Density, band gap and volume per atom of crystals of space group P6_3/mmc: calculated values

Calculations with WC in SIESTA 5.4.2 gave the density, band gap and volume per atom for 7 crystals of space group P6_3/mmc, which are tabulated below. The mean atomic mass was not a result of the calculations but followed from the chemical formula.

| crystal | density (g/cm³) | band gap (eV) | mean atomic mass (u) | volume per atom (Å³) |
|---|---|---|---|---|
| Li3P | 1.4 | 0.708 | 12.9 | 14.8 |
| Li3N | 1.6 | 1.280 | 8.7 | 8.8 |
| Na3P | 1.8 | 0.460 | 25.0 | 23.4 |
| Li3As | 2.5 | 0.663 | 23.9 | 16.2 |
| Li3Sb | 3.0 | 0.455 | 35.6 | 19.7 |
| Sc2In | 5.0 | 0.000 | 68.2 | 22.5 |
| Ag | 10.6 | 0.000 | 107.9 | 16.9 |

The 4 crystals that contain lithium had a mean band gap of 0.776 eV, compared with 0.153 eV for the others. The band gap tended to fall as the mean atomic mass rose. The band gaps obtained with WC were likely smaller than those found by measurement, as is usual for this method.